Crystals of space group P4/mbm that contain cobalt: volume per atom and net spin moment per atom

The volume per atom and net spin moment per atom below were calculated for 16 crystals of space group P4/mbm that contain cobalt with PBE, using VASP 6.6.1. The mean atomic mass is not a calculated result but follows from the formula.

```
crystal       volume per atom (Å³)  mean atomic mass (u)  net moment per atom (μB)
Mn2BeCo5C2                    9.46                  43.8                      0.92
Ti9Co2P4                     14.47                  44.8                      0.00
Ti3Co5B2                     10.85                  46.0                      0.00
Zr2BeCo5C2                   10.85                  51.0                      0.00
Sc3CoRh4C2                   13.35                  62.9                      0.00
Sc2Ga10Co3                   15.41                  64.3                      0.00
Nb3Co4IrB2                   12.17                  72.8                      0.00
Sc2Ga10Co2Os                 15.67                  73.0                      0.00
InCo2Ge6                     16.97                  74.3                      0.00
LaIn2Co9                     14.15                  74.9                      0.99
SrCo9Pb2                     14.77                  86.0                      1.05
LiCo2Sn6                     19.76                  93.0                      0.00
Zr7Hf2Co2As4                 18.78                  94.2                      0.00
La2CdCo2                     22.57                 101.6                      0.24
Lu2InCo2                     18.89                 116.5                      0.17
La7Co2Ag                     29.32                 119.8                      0.00
```

On the whole, the volume per atom is larger where the mean atomic mass is higher. Nb3Co4IrB2 and Ti9Co2P4 are an exception. With 72.8 u against 44.8 u, Nb3Co4IrB2 has the higher mean atomic mass, yet its volume per atom of 12.17 Å³ is smaller than the 14.47 Å³ of Ti9Co2P4. A further exception: with 74.9 u against 64.3 u, LaIn2Co9 has a higher mean atomic mass than Sc2Ga10Co3, yet a smaller volume per atom (14.15 Å³ against 15.41 Å³).